**Density and lattice parameter a for a set of crystals of space group Fmm2 that contain phosphorus**

Each row gives density and lattice parameter a for one of 16 crystals of space group Fmm2 that contain phosphorus. The values come from PBEsol calculations in VASP.

<table>
<tr><th>crystal</th><th>density (g/cm³)</th><th>a (Å)</th></tr>
<tr><td>Ga2In2Sb3P</td><td>5.47</td><td>8.644</td></tr>
<tr><td>AlIn3Sb2P2</td><td>4.96</td><td>8.580</td></tr>
<tr><td>Al3InSb2P2</td><td>4.05</td><td>8.314</td></tr>
<tr><td>Al2In2As3P</td><td>4.53</td><td>8.224</td></tr>
<tr><td>Ga2In2As3P</td><td>5.26</td><td>8.195</td></tr>
<tr><td>Ga2In2SbP3</td><td>4.93</td><td>8.176</td></tr>
<tr><td>Ga6Cu2AsP3Te4</td><td>5.38</td><td>8.074</td></tr>
<tr><td>Ga2In2AsP3</td><td>4.79</td><td>8.039</td></tr>
<tr><td>CuPd5As2P2</td><td>7.70</td><td>7.683</td></tr>
<tr><td>Al8SbAs4PN2</td><td>3.77</td><td>7.656</td></tr>
<tr><td>Cu5PdAs2P2</td><td>6.54</td><td>7.524</td></tr>
<tr><td>K2Zr2Au2PN3</td><td>5.08</td><td>7.037</td></tr>
<tr><td>Rb2Hf2Au2PN3</td><td>6.70</td><td>6.956</td></tr>
<tr><td>TaNb7P8</td><td>7.20</td><td>6.578</td></tr>
<tr><td>Ca12Bi2Sb3PO3</td><td>4.31</td><td>6.550</td></tr>
<tr><td>Ca12BiSb3P2O3</td><td>3.84</td><td>6.483</td></tr>
</table>

The largest lattice parameter a is found for Ga2In2Sb3P, with 8.644 Å. The smallest is found for Ca12BiSb3P2O3, with 6.483 Å. The density does not follow the lattice parameter a in any clear way in these data. CuPd5As2P2 and Al8SbAs4PN2 have nearly the same lattice parameter a, 7.683 Å and 7.656 Å. Their densities differ clearly: 7.70 g/cm³ against 3.77 g/cm³. Mean lattice parameter a: 8.310 Å for the 7 crystals that contain indium, 7.171 Å for the rest.